**Computed Fermi velocity and density of states near the Fermi level of crystals that contain titanium**

For this part of the report, 7 crystals that contain titanium were calculated with LDA in PySCF, and their Fermi velocity and density of states near the Fermi level are given in the table. For the geometry, structures that had previously been relaxed with PBEsol were used. The mean atomic mass was not calculated in the runs. It was worked out from the chemical formula.

| crystal | structure | mean Fermi velocity (×10⁵ m/s) | DOS within 0.2 eV of the Fermi level (states/eV per atom) | mean atomic mass (u) |
|---|---|---|---|---|
| TiTaGe2 | Pmm2 | 5.95 | 0.44 | 93.5 |
| TiAlN2 | P-4m2 | 3.08 | 0.56 | 25.7 |
| TiNi2Sn | Heusler | 3.07 | 0.66 | 71.0 |
| TiAlAgIr | F-43m | 2.75 | 0.85 | 93.7 |
| TiAlCuIr | F-43m | 2.72 | 0.83 | 82.7 |
| TiRh | WC type | 2.62 | 1.46 | 75.4 |
| TiSiSnC | Pmm2 | 2.38 | 0.85 | 51.7 |

- Of all the crystals in the table, TiRh had the highest density of states near the Fermi level (1.46 states/eV per atom), and TiTaGe2 had the lowest density of states near the Fermi level (0.44 states/eV per atom).
- When the crystals were compared, those with a higher Fermi velocity mostly had a lower density of states near the Fermi level.
- TiAlAgIr and TiAlCuIr went against this. With 2.75 ×10⁵ m/s, TiAlAgIr had a higher Fermi velocity than TiAlCuIr, which had 2.72 ×10⁵ m/s. Even so, the density of states near the Fermi level of TiAlAgIr, 0.85 states/eV per atom, was higher than that of TiAlCuIr, 0.83 states/eV per atom.